For 15 crystals of three elements, the formation energies were calculated with PBE, using VASP, and are given below. No calculation was needed for the mean atomic mass, which followed from the formula.

```
crystal              formation energy (eV/atom)  mean atomic mass (u)
SrCaH4 (Pmn2_1)                           -0.54                    22
CoNiB2 (P2_1/m)                           -0.32                    35
Mn4CdO8 (C2/m)                            -1.59                    35
Sc2Cr5C4 (Pbam)                           -0.02                    36
NbCr2C3 (P-3m1)                           -0.09                    39
TaAlO4 (Cmc2_1)                           -2.72                    45
GaB5As6 (Cm)                               0.06                    48
ScCo4Si2 (P4_2/mnm)                       -0.57                    48
Na6ZnSn2 (C2/m)                           -0.17                    49
Zr3Nb2N5 (R-3m)                           -1.45                    53
Fe7Co4Ni3 (P4/mmm)                        -0.01                    57
Sm2Cr7C3 (Cmmm)                            0.12                    58
TaNb6C7 (R-3m)                            -0.62                    59
K2SeBr6 (Fm-3m)                           -0.99                    71
GaIn6Sb7 (R3m)                            -0.12                   115
```

Of the crystals in the table, Sm2Cr7C3 had the highest formation energy, at 0.12 eV/atom, and TaAlO4 the lowest, at -2.72 eV/atom. The mean atomic masses did not follow the formation energies in any clear way. Of the crystals in the table, 3 contain chromium. Their formation energy averaged 0.00 eV/atom, whereas the others averaged -0.75 eV/atom.